Band gaps of crystals with the zinc-blende structure

This file covers 10 crystals with the zinc-blende structure. Their band gaps are results of calculations with LDA in VASP 6.6.1, not measured values. Before the present calculations, each structure was relaxed with PBEsol. The column of mean atomic mass is computed from composition, not from the calculations.

```
crystal  band gap (eV)  mean atomic mass (u)
TiC               0.33                 29.94
ZnS               2.00                 48.72
SiGe              0.47                 50.36
InN               0.00                 64.41
SnC               0.86                 65.36
ZnSe              1.14                 72.18
CdS               0.88                 72.23
GeSn              0.00                 95.67
CdSe              0.35                 95.69
ZnTe              1.15                 96.49
```

The band gap shows no steady trend down the group in the series ZnS 2.00 eV, ZnSe 1.14 eV, ZnTe 1.15 eV. These data do not suggest a clear dependence of the band gap on the mean atomic mass. A similar mean atomic mass does not imply a similar band gap: GeSn (95.67 u, 0.00 eV) and ZnTe (96.49 u, 1.15 eV) are an example.